### Results for crystals that contain gallium: mean nearest-neighbour distance, elastic constant C11, elastic constant C33 and formation energy

The table below gives the mean nearest-neighbour distance, elastic constant C11, elastic constant C33 and formation energy of 9 crystals that contain gallium. All values were calculated with PET-MAD-S 1.6 in UPET.

```
crystal     structure  mean nearest-neighbour distance (Å)  C11 (GPa)  C33 (GPa)  formation energy (eV/atom)
Sc4GaN5          R-3m                                 2.21     427.46      431.6                      -1.816
HfGaN2F         P-6m2                                 1.96     247.31      580.9                      -1.387
YGa5N6           P3m1                                 1.97     287.01      337.5                      -0.740
Al2Ga3BiN6       P3m1                                 1.95     322.65      305.9                      -0.654
Ga5In3P8         P3m1                                 2.40     130.28      165.7                      -0.423
GaIn2P3          P3m1                                 2.45     120.76      139.5                      -0.391
Ga2CuSnN4       P-6m2                                 1.98     315.78      246.6                       0.075
Zn2Ga5Ge         P3m1                                 2.53      79.52      108.7                       0.089
K2Mg3Ga3          R3m                                 3.09      32.25       33.0                       0.136
```

- No crystal in the table exceeds the elastic constant C11 of Sc4GaN5, which is 427.46 GPa, and none falls below that of K2Mg3Ga3, which is 32.25 GPa.
- There is a tendency for the elastic constant C33 to be higher when the elastic constant C11 is higher.
- One exception is Al2Ga3BiN6. Its elastic constant C11 is higher than that of HfGaN2F (322.65 GPa against 247.31 GPa), and still its elastic constant C33, at 305.9 GPa, is lower than that of HfGaN2F, at 580.9 GPa.
- If we separate the 5 crystals that contain nitrogen from the rest, their mean elastic constant C11 is 320.04 GPa, against 90.70 GPa for the rest.

A word of caution: some of the crystals listed here exist only on paper, and calculations of this kind do not show whether all of them can be made.